Using VASP, the work function and density of states near the Fermi level were calculated at the PBEsol level for 8 films that contain titanium, and the values are summarised in the following table.

| crystal | crystal structure | film | work function (eV) | DOS within 0.2 eV of the Fermi level (states/eV per atom) |
|---|---|---|---|---|
| TiB(001) | Pnma | 11.3 Å | 3.77 | 0.70 |
| Ti5Pb2Sb8(101) | – | 11 Å, Pb at the surface | 3.98 | 0.66 |
| TiSi(001) | – | 10 Å, Si at the surface | 4.13 | 0.85 |
| HfTiCu2Ge2(100) | I4mm | 3.7 Å | 4.21 | 0.92 |
| TiAl2(001) | Cmcm | 9.4 Å | 4.23 | 0.81 |
| TiSb2(101) | – | 11 Å, Sb at the surface | 4.26 | 0.63 |
| Ti2IrRuSi4(100) | – | 8 Å, Ru at the surface | 4.76 | 0.59 |
| TiWO4(010) | Cmmm | 6.9 Å | 5.23 | 0.72 |

The highest density of states near the Fermi level in the table is that of HfTiCu2Ge2(100) (0.92 states/eV per atom), and the lowest is that of Ti2IrRuSi4(100) (0.59 states/eV per atom). For the crystals in the table, the work function and the density of states near the Fermi level appear to be unrelated. The work function of HfTiCu2Ge2(100) (4.21 eV) is close to that of TiSb2(101) (4.26 eV), whereas their densities of states near the Fermi level differ appreciably (0.92 states/eV per atom and 0.63 states/eV per atom).